# Calculated minimum direct gaps for crystals that contain germanium

We used VASP with PBE0 to calculate the minimum direct gaps of 13 crystals that contain germanium. The table shows what came out. We did not relax the structures in this step. They had already been relaxed with PBEsol. The mean atomic mass column is simply worked out from each formula.

```
crystal      structure  mean atomic mass (u)  minimum direct gap (eV)
Ti4PdPt3Ge4      P-43m                 97.80                    2.087
ZnAu2GeS4        I-42m                 82.52                    1.278
Hf3Ge3N8            R3                 61.82                    3.349
SiGe3             P3m1                 61.49                    1.391
Si5Ge6Sn          P3m1                 57.91                    0.791
Si3Ge5            P3m1                 55.93                    1.715
BaHfGe2O7         Imma                 52.10                    4.657
BaZrGe2O7         Imma                 44.16                    4.727
Ge3N4            I-43d                 39.13                    4.202
HfSi2GeO8        I-4m2                 36.27                    4.004
GeO2              C2/c                 34.88                    6.355
Ti2SiGeN4O2         P1                 28.45                    4.583
Mg2GeO4         spinel                 26.46                    5.881
```

Most of the time, the crystals whose minimum direct gap is larger are the ones whose mean atomic mass is lower. Ti4PdPt3Ge4 and Si5Ge6Sn depart from this pattern. The minimum direct gap is larger for Ti4PdPt3Ge4 (2.087 eV) than for Si5Ge6Sn (0.791 eV), yet the mean atomic mass of Ti4PdPt3Ge4, at 97.80 u, is higher than the 57.91 u found for Si5Ge6Sn.